For 9 nitrogen interstitials, maximum atomic spin moment and gap between filled and empty levels were computed with HSE06@PBE, using GPAW, and are collected below. Before these calculations, all crystal structures had been relaxed with PBEsol.

| crystal | crystal structure | defect | max. spin moment of an atom (μB) | gap between filled and empty levels (eV) |
|---|---|---|---|---|
| Si4SeN4O | Cm | N interstitial, cell of 31 atoms | 0.275 | 2.5 |
| Ge3N4 | P31c | N interstitial, cell of 29 atoms | 0.177 | 2.1 |
| Si3N4 | I-43d | N interstitial, cell of 29 atoms | 0.182 | 1.5 |
| Si5GeN8 | R-3m | N interstitial, cell of 29 atoms | 0.248 | 1.9 |
| Al5GaN6 | P31m | N interstitial, cell of 37 atoms | 0.220 | 1.8 |
| GaAlN2 | P-4m2 | N interstitial, cell of 33 atoms | 0.236 | 2.4 |
| HfSi5N8 | I-4 | N interstitial, cell of 29 atoms | 0.144 | 1.4 |
| AlN | wurtzite | N interstitial, −0.5% biaxial strain in the (0001) plane, cell of 37 atoms | 0.221 | 1.8 |
| AlBN2 | Pm | N interstitial, cell of 33 atoms | 0.183 | 1.4 |

The largest maximum atomic spin moment in the table belongs to the N interstitial in Si4SeN4O (0.275 μB), the smallest maximum atomic spin moment to the N interstitial in HfSi5N8 (0.144 μB). Sorting by maximum atomic spin moment roughly sorts by gap between filled and empty levels as well, with a larger maximum atomic spin moment usually meaning a larger gap between filled and empty levels. Not every pair follows the tendency. The maximum atomic spin moment of the N interstitial in Al5GaN6 is larger than that of the N interstitial in Ge3N4 (0.220 μB versus 0.177 μB), while its gap between filled and empty levels of 1.8 eV is smaller than the 2.1 eV of the N interstitial in Ge3N4.